The table below lists the change in volume per atom, density of states near the Fermi level and distance to the site's neighbours of 9 point defects in crystals that contain hafnium, all calculated with PBE+D3(BJ) in the unnamed plane-wave code.

```
crystal     crystal structure                                                              defect  change in volume (%)  DOS within 0.4 eV of the Fermi level (states/eV per atom)  mean distance to neighbours (Å)
Hf3WSe8                  Pmm2                                          Br-doped, cell of 24 atoms                   0.6                                                       0.50                           2.7727
ZrHfTe2S2                P3m1                                                               25% I                   0.2                                                       0.38                           2.9424
HfTaSe3S                   Cm                                                            16.7% Sb                   1.1                                                       0.36                           2.8267
HfTe2               CdI2 type  Bi-doped, −2% biaxial strain in the (0001) plane, cell of 27 atoms                   0.1                                                       0.35                           2.9894
ZrHfTe2Se2               P3m1                                                              25% Bi                  -0.7                                                       0.32                           3.1450
HfTiSe2S2                P2/m                                                              25% As                  -2.7                                                       0.30                           2.6252
HfNbSnS6                 P3m1                                          Ti-doped, cell of 36 atoms                  -1.4                                                       0.26                           2.4446
Hf2TeSe2S                P3m1                                          Sb-doped, cell of 24 atoms                  -0.7                                                       0.24                           2.9567
Hf3TeSe4S                P3m1                                          Sb-doped, cell of 36 atoms                  -0.5                                                       0.20                           2.9544
```

Broadly, where the change in volume per atom is larger, the density of states near the Fermi level is higher too. Sb-doped Hf3TeSe4S and HfTiSe2S2 with 25% As run against this pattern. Sb-doped Hf3TeSe4S has the larger change in volume per atom (-0.5 % vs. -2.7 %), and still its density of states near the Fermi level, 0.20 states/eV per atom, is lower than the 0.30 states/eV per atom found for HfTiSe2S2 with 25% As.